Here 11 crystals that contain sodium are compared by their elastic constant C13, elastic constant C33, mean nearest-neighbour distance and formation energy, each value calculated with PET-MAD-S 1.6 as implemented in UPET 0.3.1.

| crystal | structure | C13 (GPa) | C33 (GPa) | mean nearest-neighbour distance (Å) | formation energy (eV/atom) |
|---|---|---|---|---|---|
| Na3Li3P2 | P3m1 | 4.3 | 82.2 | 2.6698 | -0.5656 |
| Cs2NaI3 | P-3m1 | 9.8 | 21.6 | 3.5749 | -1.7665 |
| Na3Li3As2 | P3m1 | 3.5 | 71.7 | 2.7423 | -0.6219 |
| NaTlF4 | R-3m | 44.9 | 75.5 | 2.2261 | -2.4038 |
| NaYF4 | R-3m | 25.9 | 72.6 | 2.2573 | -3.9744 |
| Na3Li3Sb2 | P3m1 | 1.6 | 55.9 | 2.9210 | -0.6097 |
| BaNaGaF6 | P312 | 39.2 | 67.3 | 2.0201 | -3.4187 |
| NaSnBr2F | P4/mmm | 3.5 | 92.5 | 2.7989 | -1.5686 |
| K2Na3Br5 | I4/mmm | 6.9 | 45.0 | 2.9833 | -1.9533 |
| Na3Li3Bi2 | P3m1 | 1.5 | 49.5 | 2.9833 | -0.5303 |
| Na4MgTe2Br2 | I4/mmm | 13.7 | 36.5 | 2.8341 | -1.3327 |

At the top of the range stands NaSnBr2F, with an elastic constant C33 of 92.5 GPa. At the bottom stands Cs2NaI3, with 21.6 GPa. As a rule, though not without exceptions, a higher elastic constant C33 goes with a smaller mean nearest-neighbour distance in this table. Against the tendency, NaSnBr2F combines a higher elastic constant C33 than BaNaGaF6 (92.5 GPa against 67.3 GPa) with a mean nearest-neighbour distance that is larger (2.7989 Å against 2.0201 Å).